The table lists the volume per atom, density of states near the Fermi level and formation energy of 16 crystals of four elements, calculated with PBEsol in VASP. Mean atomic masses were taken from the chemical formulas, not from the calculations. Calculations of this kind left open whether all these crystals can be made. Several of them are known only as computed structures.

| crystal | structure | volume per atom (Å³) | DOS within 0.2 eV of the Fermi level (states/eV per atom) | formation energy (eV/atom) | mean atomic mass (u) |
|---|---|---|---|---|---|
| TiVIn3Cu3 | P4mm | 16.0 | 0.723 | 0.0651 | 79.2 |
| Cr4MoAs4C | P3m1 | 12.8 | 0.696 | -0.0472 | 61.6 |
| Ni2Cu3AgSn2 | Pm | 14.0 | 0.429 | -0.0486 | 81.7 |
| BeHg3TeS3 | Pmm2 | 20.4 | 0.347 | -0.0622 | 104.3 |
| AlCd3Au3As | Pmm2 | 18.4 | 0.289 | -0.0962 | 128.8 |
| Zn2AuPdGe2 | R3m | 17.8 | 0.337 | -0.1828 | 96.6 |
| LaHfCoAu | Amm2 | 20.2 | 0.799 | -0.2936 | 143.3 |
| TiTa2Cr2C5 | I4/mmm | 9.9 | 0.542 | -0.3453 | 57.4 |
| PtIrSiGe | P2_1/m | 15.2 | 0.153 | -0.6287 | 122.0 |
| Ti6AlInC2 | P4/mmm | 14.5 | 0.616 | -0.6375 | 45.3 |
| ZrHfRu4Si4 | P4/mmm | 15.2 | 0.424 | -0.7851 | 78.6 |
| TaNb4C2N3 | P-6m2 | 10.9 | 0.429 | -0.9372 | 61.9 |
| ZrNbMo2N4 | Cmmm | 10.5 | 0.589 | -0.9388 | 54.0 |
| KNb2BiO6 | I-42m | 12.8 | 0.326 | -2.2396 | 53.0 |
| LuScNiO4 | I4mm | 10.7 | 0.211 | -2.5164 | 48.9 |
| La2ZrNiO6 | P4/mmm | 12.7 | 0.176 | -2.8555 | 52.4 |

BeHg3TeS3 had the largest volume per atom, at 20.4 Å³, and TiTa2Cr2C5 the smallest, at 9.9 Å³. The volume per atom mostly rose with the mean atomic mass across the table. TiTa2Cr2C5 (mean atomic mass 57.4 u, volume per atom 9.9 Å³) and Ti6AlInC2 (mean atomic mass 45.3 u, volume per atom 14.5 Å³) did not fit: the crystal with the higher mean atomic mass had the smaller volume per atom. The 3 crystals that contain gold had a mean volume per atom of 18.8 Å³. The others had a mean of 13.5 Å³.